Below are the electron affinity, mean nearest-neighbour distance, surface energy and minimum direct gap of 10 films with (10-10) faces, all calculated with r2SCAN in GPAW 26.7.0.

```
crystal      crystal structure    film  electron affinity (eV)  mean nearest-neighbour distance (Å)  surface energy (J/m²)  minimum direct gap (eV)
MgTe(10-10)           wurtzite   7.9 Å                    2.97                                 2.72                  0.343                     3.13
CdS(10-10)           NiAs type   9.9 Å                    4.88                                 2.68                  0.584                     1.07
GaAs(10-10)           wurtzite   3.4 Å                    3.39                                 2.41                  0.507                     2.36
AlAs(10-10)           wurtzite   6.9 Å                    3.71                                 2.40                  0.740                     2.21
ZnSe(10-10)           wurtzite  10.5 Å                    3.66                                 2.39                  0.378                     2.25
MgS(10-10)            wurtzite   7.0 Å                    2.74                                 2.36                  0.613                     3.97
AlP(10-10)            wurtzite   6.7 Å                    3.80                                 2.30                  0.890                     2.60
InN(10-10)            wurtzite   6.1 Å                    4.49                                 2.07                  1.350                     0.76
BeS(10-10)            wurtzite   8.9 Å                    2.62                                 2.04                  0.627                     4.72
SiO2(10-10)                R32   4.6 Å                    2.97                                 1.61                  1.168                     4.47
```

Broadly speaking, a crystal with a higher surface energy has a smaller mean nearest-neighbour distance, but the pattern is not strict. CdS(10-10) and ZnSe(10-10) go the other way. The surface energy is 0.584 J/m² for CdS(10-10) and 0.378 J/m² for ZnSe(10-10), so higher for CdS(10-10), but the mean nearest-neighbour distance of CdS(10-10) is larger, 2.68 Å against 2.39 Å. Of all the crystals here, InN(10-10) has the highest surface energy (1.350 J/m²) and MgTe(10-10) the lowest (0.343 J/m²).